Crystals of space group R-3m: formation energy and density

Calculated values (PBEsol, GPAW 26.7.0) of the formation energy and density are tabulated for 9 crystals of space group R-3m. The column of mean atomic mass was obtained from the formula alone.

```
crystal	formation energy (eV/atom)	density (g/cm³)	mean atomic mass (u)
K4ScTaCl12	-1.88	2.7	45
NaAs3	0.38	3.1	62
CuSbS2	-0.17	5.7	62
Ga2SbF	-0.64	6.5	70
RbPt2S3	-0.72	6.6	95
Sn2TeSe	-0.36	6.5	111
MnGa2Pt4Re	-0.13	16.2	145
PtRh	0.01	17.2	149
Cs2Pb3Bi	-0.23	8.2	183
```

As a rule, the mean atomic mass rises with the density in this table. Against the tendency, the mean atomic mass of RbPt2S3 is lower than that of Sn2TeSe (95 u against 111 u), although RbPt2S3 has the higher density (6.6 g/cm³ against 6.5 g/cm³). For each crystal the density is the mean atomic mass divided by the volume per atom. Expressed in u and Å³, this ratio is converted to g/cm³ by multiplying by 1.6605. The density ranges from 2.7 g/cm³ for K4ScTaCl12 to 17.2 g/cm³ for PtRh. Mean density: 13.3 g/cm³ for the 3 crystals that contain platinum, 5.5 g/cm³ for all others.